### Ionisation energy, surface energy, electron affinity and minimum direct gap for a set of films that contain silicon

We calculated the ionisation energy, surface energy, electron affinity and minimum direct gap of 19 films that contain silicon with PBEsol in Quantum ESPRESSO, and the table summarizes the results.

```
crystal         crystal structure    film  ionisation energy (eV)  surface energy (J/m²)  electron affinity (eV)  minimum direct gap (eV)
SiSnC2(11-20)                 R3m   5.0 Å                    4.83                   1.92                   4.660                      0.2
TiPdSi2(010)               Pmc2_1   4.8 Å                    4.76                   1.45                   4.570                      0.2
HfSiC2(11-20)              P6_3mc   5.0 Å                    3.93                   1.95                   3.695                      0.2
LaSi(010)                    Pnma   4.0 Å                    2.65                   1.03                   2.415                      0.4
BaAlSiH(11-20)               P3m1   8.6 Å                    3.75                   0.93                   3.246                      0.7
Cu2SiSeS2(010)               Imm2   5.5 Å                    4.87                   0.39                   4.218                      0.7
Si5Ge4C(100)                 Imm2   3.7 Å                    5.07                   0.92                   4.380                      1.0
ZrSiO4(110)                 F-43m   5.8 Å                    5.38                   1.41                   4.165                      1.2
MgSiN2(11-20)                 R3m   4.6 Å                    5.08                   1.43                   3.777                      1.4
HfSiO4(010)                  Cmmm  16.3 Å                    7.06                   1.41                   5.605                      1.5
LiInSi2O6(001)               C2/c  10.1 Å                    6.08                   1.30                   4.398                      1.7
SrSiN2(010)                P2_1/c   7.3 Å                    3.60                   1.62                   1.731                      2.0
In2Si2O7(110)                C2/m  10.4 Å                    7.32                   0.91                   4.994                      2.5
SnSiO4(100)               P-42_1m   4.5 Å                    7.97                   0.54                   5.331                      2.6
Al4SiO8(001)                 C2/m  22.1 Å                    6.58                   1.93                   3.925                      2.7
SiGeO4(001)                  P2_1  14.0 Å                    8.06                   1.59                   5.407                      2.7
ZnSiO3(001)                  C2/m  22.1 Å                    7.66                   0.76                   4.967                      2.7
LiSiNO(100)                Pca2_1  10.4 Å                    6.04                   1.67                   2.432                      3.7
Li4SiGeO6(010)                 Cm   9.5 Å                    6.02                   0.60                   1.867                      4.3
```

With ionisation energies of 6.08 eV and 6.02 eV, LiInSi2O6(001) and Li4SiGeO6(010) are hardly different in this respect. Their minimum direct gaps, 1.7 eV and 4.3 eV, are clearly apart. Crystals with a higher ionisation energy mostly have a larger minimum direct gap as well, though this is a tendency and not a strict rule. The trend does not hold for Cu2SiSeS2(010) and SrSiN2(010). The ionisation energy is 4.87 eV for Cu2SiSeS2(010) and 3.60 eV for SrSiN2(010), while the minimum direct gap is 0.7 eV and 2.0 eV respectively, so the minimum direct gap of Cu2SiSeS2(010) is smaller.